## Calculated formation energy and mean nearest-neighbour distance of crystals that contain tin

The values below are formation energy and mean nearest-neighbour distance of 14 crystals that contain tin, computed with r2SCAN as implemented in VASP. Unlike the other columns, the mean atomic mass comes directly from the formula, not from the calculations.

| crystal | structure | formation energy (eV/atom) | mean nearest-neighbour distance (Å) | mean atomic mass (u) |
|---|---|---|---|---|
| Ge2SnO3 | P4/mmm | -0.70 | 2.14 | 52.0 |
| Si5Sn | P2/m | 0.09 | 2.39 | 43.2 |
| Si5Sn3 | Pmm2 | 0.16 | 2.48 | 62.1 |
| Si3Ge2Sn3 | P1 | 0.29 | 2.49 | 73.2 |
| WSnSe4 | Imma | -0.34 | 2.57 | 103.1 |
| Cu2AgSn3 | R-3c | 0.07 | 2.63 | 98.5 |
| Si2Sn2Pb | R3m | 0.26 | 2.63 | 100.2 |
| ScCuSn | half-Heusler | -0.61 | 2.69 | 75.7 |
| CdSnS2 | Pmmm | -0.54 | 2.77 | 73.8 |
| GeSnS2 | R-3m | -0.27 | 2.77 | 63.9 |
| GeSn3Pb4 | P2 | 0.14 | 2.81 | 157.2 |
| LiAgAuSn | F-43m | -0.28 | 2.86 | 107.6 |
| Sn2Pb3Se5 | C2/m | -0.57 | 3.02 | 125.4 |
| InSn3 | I4/mmm | 0.17 | 3.31 | 117.7 |

Most crystals with a higher mean atomic mass also show a larger mean nearest-neighbour distance, although the pattern is not strict. WSnSe4 has a higher mean atomic mass than GeSnS2 (103.1 u against 63.9 u), yet its mean nearest-neighbour distance is smaller: 2.57 Å against 2.77 Å. Of all entries, InSn3 has the largest mean nearest-neighbour distance, 3.31 Å, and Ge2SnO3 the smallest, 2.14 Å.